For 6 crystals of space group Pmma that contain platinum we calculated the longitudinal speed of sound, linear thermal expansion coefficient at 300 K, lattice parameter c and lattice parameter b with PET-OMAD-S, using UPET. The results are collected in the table below.

| crystal | longitudinal speed of sound (km/s) | linear thermal expansion at 300 K (×10⁻⁶/K) | c (Å) | b (Å) |
|---|---|---|---|---|
| TaPt | 4.508 | 7.58 | 4.9668 | 2.785 |
| NbPt | 4.883 | 8.27 | 4.9923 | 2.777 |
| PtW | 4.906 | 6.25 | 4.9426 | 2.731 |
| PtRe | 4.850 | 6.99 | 4.8420 | 2.730 |
| PtMo | 5.414 | 6.59 | 4.9156 | 2.717 |
| VPt | 5.241 | 8.15 | 4.7433 | 2.668 |

Sorting by lattice parameter b and by longitudinal speed of sound gives broadly opposite orders, since crystals with a larger lattice parameter b tend to have a lower longitudinal speed of sound. A counterexample: NbPt (lattice parameter b 2.777 Å, longitudinal speed of sound 4.883 km/s) and PtRe (lattice parameter b 2.730 Å, longitudinal speed of sound 4.850 km/s). The lattice parameter b of NbPt is larger, yet its longitudinal speed of sound is higher. Of the crystals listed, PtMo has the highest longitudinal speed of sound (5.414 km/s) and TaPt has the lowest longitudinal speed of sound (4.508 km/s).